**Table of density, mean nearest-neighbour distance and minimum direct gap for crystals of space group Amm2**

This table gives density, mean nearest-neighbour distance and minimum direct gap for 8 crystals of space group Amm2. The values are not measured. They were calculated with PBEsol, using VASP. The column with the mean atomic mass was not calculated. It is obtained from the formula of each crystal.

```
crystal     density (g/cm³)  mean nearest-neighbour distance (Å)  minimum direct gap (eV)  mean atomic mass (u)
CdPb3Te3Se             7.88                                2.915                     0.49                 149.5
CsNbS3                 3.85                                2.511                     1.67                  64.4
Mg3CdSe4               3.73                                2.567                     1.80                  62.7
Sr2YTaO6               6.04                                2.083                     2.34                  54.1
Ga4SiSnO10             5.52                                1.871                     2.60                  36.6
Sr2ZrGeO6              5.66                                2.055                     2.70                  43.5
Li4CrMoO8              3.23                                1.782                     2.86                  21.7
La2YScO6               5.72                                2.195                     3.62                  50.8
```

The table shows a tendency for the minimum direct gap to decrease as the mean atomic mass increases. Some crystals do not fit this tendency. La2YScO6 and Ga4SiSnO10 do not follow this tendency. La2YScO6 has the higher mean atomic mass (50.8 u against 36.6 u), but its minimum direct gap is larger (3.62 eV against 2.60 eV). The 5 crystals that contain oxygen have a mean minimum direct gap of 2.82 eV. The mean for the other crystals is 1.32 eV. The largest minimum direct gap in the table belongs to La2YScO6 (3.62 eV), and the smallest to CdPb3Te3Se (0.49 eV).